The table below holds calculated values of band gap, volume per atom and effective hole mass for 13 crystals of space group C2/m that contain oxygen. All of them come from PBEsol runs in VASP.

| crystal | band gap (eV) | volume per atom (Å³) | hole mass (mₑ) |
|---|---|---|---|
| Zr3SiO8 | 2.36 | 11.39 | 2.584 |
| Cu7AgO4 | 0.52 | 13.14 | 0.782 |
| VPO5 | 1.72 | 11.82 | 2.224 |
| Zr3Si2O10 | 2.69 | 11.63 | 1.480 |
| La5YTa2O14 | 3.27 | 14.38 | 2.176 |
| Ca6Si2SO | 0.57 | 23.67 | 0.199 |
| LaAlAg2O4 | 1.48 | 14.72 | 0.838 |
| MnCr2O4 | 0.81 | 10.33 | 1.052 |
| NbInO4 | 3.54 | 14.24 | 2.699 |
| AlB5O | 0.60 | 8.58 | 0.364 |
| HfTi3O8 | 1.94 | 10.83 | 2.582 |
| La2YAu3O6 | 2.46 | 17.97 | 1.334 |
| Sr2Sb2S3O2 | 0.96 | 21.33 | 0.528 |

In most pairs of crystals, the one with the larger effective hole mass also has the larger band gap. Compare Zr3SiO8 with La5YTa2O14: Zr3SiO8 has the larger effective hole mass (2.584 mₑ versus 2.176 mₑ) but the smaller band gap (2.36 eV versus 3.27 eV). VPO5 and La2YAu3O6 also break the tendency: VPO5 has the larger effective hole mass (2.224 mₑ against 1.334 mₑ), yet its band gap is smaller than that of La2YAu3O6 (1.72 eV against 2.46 eV). Of all entries, NbInO4 reaches the largest band gap (3.54 eV), while Cu7AgO4 stays at the smallest (0.52 eV).